# Density of states near the Fermi level, mean nearest-neighbour distance and surface energy across a set of films that contain arsenic

Here are 8 films that contain arsenic with their density of states near the Fermi level, mean nearest-neighbour distance and surface energy. Every value comes from a PBEsol calculation in VASP.

\begin{tabular}{lrrrrr}
\hline
crystal & crystal structure & film & DOS within 0.2 eV of the Fermi level (states/eV per atom) & mean nearest-neighbour distance (Å) & surface energy (J/m²) \\
\hline
BaRh2As2(101) & I4/mmm & 11.5 Å & 0.518 & 2.57 & 1.0 \\
BaPdAs(11-20) & P-6m2 & 10.8 Å & 0.771 & 2.73 & 0.9 \\
SbAs(11-20) & R3m & 14.2 Å & 0.083 & 2.66 & 0.5 \\
CdGeAsP(11-20) & R3m & 6.2 Å & 0.321 & 2.36 & 0.5 \\
NbAs2(110) & I4/mmm & 4.8 Å & 0.695 & 2.61 & 1.1 \\
Ti2AlPt2As(100) & Pmn2\_1 & 7.7 Å & 0.873 & 2.49 & 2.0 \\
VMnAs(100) & P4/nmm & 7.1 Å & 0.939 & 2.44 & 1.7 \\
KMnFeAs2(110) & Cmme & 7.3 Å & 0.715 & 2.50 & 1.0 \\
\hline
\end{tabular}

The highest density of states near the Fermi level belongs to VMnAs(100), at 0.939 states/eV per atom, and the lowest density of states near the Fermi level to SbAs(11-20), at 0.083 states/eV per atom. As the surface energy goes up, the density of states near the Fermi level mostly goes up with it. The trend fails for NbAs2(110) and BaPdAs(11-20). NbAs2(110) leads in surface energy, 1.1 J/m² to 0.9 J/m², and yet its density of states near the Fermi level of 0.695 states/eV per atom is lower than the 0.771 states/eV per atom of BaPdAs(11-20).